Point defects in crystals that contain gallium: maximum gap near the Fermi level and maximum atomic spin moment

The following table gives the maximum gap near the Fermi level and maximum atomic spin moment of 7 point defects in crystals that contain gallium, as calculated with r2SCAN+D3(BJ)-ATM in the unnamed plane-wave code. Before these calculations, the structures were relaxed with r2SCAN.

| crystal | crystal structure | defect | max. gap near the Fermi level (eV) | max. spin moment of an atom (μB) |
|---|---|---|---|---|
| Sr6AlGaN6 | P-6 | C-doped, cell of 28 atoms | 0.50 | 0.5 |
| Sc3GaO6 | R-3 | Ga vacancy, cell of 39 atoms | 4.20 | 0.4 |
| Mg2GaCuSe4 | I-42m | I-doped, cell of 40 atoms | 1.00 | 0.2 |
| ScGaO3 | Cm | Cd-doped, cell of 30 atoms | 3.24 | 0.2 |
| Ga2TeSe2 | I4_1md | Ge-doped, cell of 40 atoms | 0.76 | 0.2 |
| Al3GaIn2N6 | P3m1 | Ge-doped, cell of 36 atoms | 0.62 | 0.2 |
| GaAlN2 | Cm | N vacancy (site 4 of 6), cell of 35 atoms | 2.42 | 0.0 |

For these crystals, the maximum atomic spin moment was not a useful guide to the maximum gap near the Fermi level, as the two showed no clear relation. The maximum gap near the Fermi level was largest for the Ga vacancy in Sc3GaO6, at 4.20 eV, and smallest for C-doped Sr6AlGaN6, at 0.50 eV.